The table lists volume per atom and density for 17 crystals that contain phosphorus, calculated with GFN1-xTB in tblite 0.8.0.

```json
[
  {"crystal": "Al5As3P2 (I-4m2)", "volume per atom (Å³)": 21.497, "density (g/cm³)": 3.26},
  {"crystal": "AlP (zinc blende)", "volume per atom (Å³)": 21.499, "density (g/cm³)": 2.24},
  {"crystal": "Al12Sb2AsP9 (Cm)", "volume per atom (Å³)": 21.949, "density (g/cm³)": 2.90},
  {"crystal": "AlGa3As2P2 (Cmm2)", "volume per atom (Å³)": 22.696, "density (g/cm³)": 4.10},
  {"crystal": "AlGa3As2P2 (Fmm2)", "volume per atom (Å³)": 22.697, "density (g/cm³)": 4.10},
  {"crystal": "Ga4AsP3 (Amm2)", "volume per atom (Å³)": 22.827, "density (g/cm³)": 4.06},
  {"crystal": "Al2Ga3InAs4P2 (Cm)", "volume per atom (Å³)": 23.036, "density (g/cm³)": 4.44},
  {"crystal": "Ga3InP4 (Cm)", "volume per atom (Å³)": 23.171, "density (g/cm³)": 4.01},
  {"crystal": "Ga3As2P (P6_3mc)", "volume per atom (Å³)": 23.492, "density (g/cm³)": 4.59},
  {"crystal": "Ga5As4P (R3m)", "volume per atom (Å³)": 23.682, "density (g/cm³)": 4.76},
  {"crystal": "Ga5SbAs2P2 (R3m)", "volume per atom (Å³)": 24.275, "density (g/cm³)": 4.67},
  {"crystal": "Ga8SbAs6P (Pmm2)", "volume per atom (Å³)": 24.443, "density (g/cm³)": 4.93},
  {"crystal": "AlIn3As3P (P3m1)", "volume per atom (Å³)": 25.596, "density (g/cm³)": 5.09},
  {"crystal": "In5AsP4 (R3m)", "volume per atom (Å³)": 26.863, "density (g/cm³)": 4.78},
  {"crystal": "In5As3P2 (Cm)", "volume per atom (Å³)": 27.406, "density (g/cm³)": 5.22},
  {"crystal": "In5SbAs2P2 (R3m)", "volume per atom (Å³)": 28.540, "density (g/cm³)": 5.28},
  {"crystal": "In5SbAs2P2 (I-4m2)", "volume per atom (Å³)": 28.558, "density (g/cm³)": 5.28}
]
```

A higher density generally goes with a larger volume per atom in this set. The trend does not hold for AlGa3As2P2 (Cmm2) and Ga3InP4. With 4.10 g/cm³ against 4.01 g/cm³, the density of AlGa3As2P2 (Cmm2) is higher, while its volume per atom, 22.696 Å³ against 23.171 Å³, is smaller.

Density equals the mean atomic mass divided by the volume per atom. With mass in u and volume in Å³, multiplying by 1.6605 gives g/cm³. Separating the 7 crystals that contain aluminium gives a mean density of 3.73 g/cm³ for them and 4.76 g/cm³ for the rest.